## Table of mean nearest-neighbour distance and ionisation energy for films that contain calcium

This table reports calculated mean nearest-neighbour distance and ionisation energy for 13 films that contain calcium. The calculations were made with PBEsol in SIESTA.

```
crystal            crystal structure                    film  mean nearest-neighbour distance (Å)  ionisation energy (eV)
CaF2(010)                     Pmc2_1                   8.3 Å                               2.2181                    7.74
CaCl2(010)                      Pnnm                  16.0 Å                               2.6940                    7.60
CaSO4(110)                     F-43m                   6.0 Å                               1.6193                    7.33
CaBr2(001)                    rutile                   6.6 Å                               2.7770                    5.82
CaHfO2F2(11-20)                  R3m                   7.4 Å                               2.0731                    5.57
CaMgAl4Si4(11-20)                  –  8 Å, Mg at the surface                               2.5732                    4.17
CaZn2SbAs(11-20)                P3m1                   8.5 Å                               2.6243                    4.03
CaCu2S2(11-20)                 P-3m1                  15.4 Å                               2.3993                    3.88
CaAl2Si2(11-20)                    –  8 Å, Ca at the surface                               2.5855                    3.76
CaIn2P2(11-20)              P6_3/mmc                   8.0 Å                               2.5848                    3.76
CaMg2Bi2(0001)                 P-3m1                  15.2 Å                               2.9653                    3.39
SrCaAl4Si4(11-20)                  –  8 Å, Sr at the surface                               2.5911                    3.30
Ca2NCl(11-20)                  P-3m1                   3.6 Å                               2.2935                    2.03
```

I find no clear connection between the ionisation energy and the mean nearest-neighbour distance of these crystals. The mean nearest-neighbour distance ranges from 1.6193 Å for CaSO4(110) to 2.9653 Å for CaMg2Bi2(0001).